**Longitudinal speed of sound, transverse speed of sound and shear modulus across crystals that contain phosphorus**

For 15 crystals that contain phosphorus, the longitudinal speed of sound, transverse speed of sound and shear modulus were calculated with SevenNet-0+D3(BJ) using SevenNet, and the results are collected below.

| crystal | structure | longitudinal speed of sound (km/s) | transverse speed of sound (km/s) | shear modulus (GPa) |
|---|---|---|---|---|
| TaNbP2 | Imm2 | 6.0 | 2.976 | 79.3 |
| Sc2AsPO8 | I-4m2 | 7.8 | 4.095 | 67.3 |
| Al3GaB2P6 | Pm | 7.1 | 3.483 | 35.4 |
| AlGaBP3 | Pm | 6.6 | 3.273 | 35.1 |
| Ga2BP3 | Pm | 5.8 | 2.882 | 33.4 |
| Al3As2P | I-4m2 | 6.2 | 3.155 | 33.0 |
| AlIn2PN2 | Cm | 5.1 | 2.338 | 28.2 |
| AlGa4P5 | R3m | 5.5 | 2.677 | 27.2 |
| Ga5As4P | R3m | 4.5 | 2.308 | 26.9 |
| Al2In4AsPN4 | Cm | 4.7 | 2.177 | 25.6 |
| Al4GaSb2P3 | R3m | 5.1 | 2.457 | 22.2 |
| In3As2P | I-4m2 | 4.0 | 2.022 | 21.8 |
| In5As4P | R3m | 3.9 | 1.949 | 20.6 |
| Li3PSe2S2 | Fmm2 | 3.5 | 1.449 | 5.9 |
| Li3PSe3S | Cm | 3.1 | 1.263 | 5.1 |

Looking at the shear modulus, Li3PSe3S is at the low end of the table with 5.1 GPa and TaNbP2 at the high end with 79.3 GPa. A higher shear modulus tends to come with a higher longitudinal speed of sound in this table. It does not hold for TaNbP2 and Al3GaB2P6. Here the crystal with the higher shear modulus, TaNbP2 (79.3 GPa against 35.4 GPa), is also the one whose longitudinal speed of sound is lower (6.0 km/s against 7.1 km/s). The same break in the trend shows up for Ga5As4P and Al4GaSb2P3. Although Ga5As4P has the higher shear modulus of the two (26.9 GPa versus 22.2 GPa), its longitudinal speed of sound (4.5 km/s) is lower than that of Al4GaSb2P3 (5.1 km/s). Keep in mind that these calculations say nothing about whether each crystal can be made. Some are known only from calculations.